# Table of mean nearest-neighbour distance, density and density of states near the Fermi level: crystals of space group C2/m that contain germanium

Using VASP 6.6.1 at the PBE level, I obtained the mean nearest-neighbour distance, density and density of states near the Fermi level of 8 crystals of space group C2/m that contain germanium, as listed below.

```
crystal     mean nearest-neighbour distance (Å)  density (g/cm³)  DOS within 0.2 eV of the Fermi level (states/eV per atom)
Ta4Ge3                                    2.620             12.4                                                       0.65
CoGe                                      2.397              8.2                                                       0.57
FeGe                                      2.426              7.7                                                       0.65
GeSn3                                     2.849              6.8                                                       0.47
GeSn                                      2.781              6.7                                                       0.46
ZrTi2MoGe4                                2.586              6.6                                                       0.54
Ge3Sn4                                    2.931              6.4                                                       0.48
Ga3Ge                                     2.723              6.1                                                       0.41
```

Among these crystals, the density of Ta4Ge3 is highest, at 12.4 g/cm³, while that of Ga3Ge is lowest, at 6.1 g/cm³. In most cases, the crystal with the higher density also has the higher density of states near the Fermi level. Not every pair follows this. For GeSn3 the density is 6.8 g/cm³ and for ZrTi2MoGe4 it is 6.6 g/cm³, so GeSn3 has the higher density, yet the density of states near the Fermi level of GeSn3, 0.47 states/eV per atom, is lower than that of ZrTi2MoGe4, 0.54 states/eV per atom. A further exception is GeSn against Ge3Sn4: GeSn has the higher density (6.7 g/cm³ versus 6.4 g/cm³), but its density of states near the Fermi level is lower, at 0.46 states/eV per atom compared with 0.48 states/eV per atom.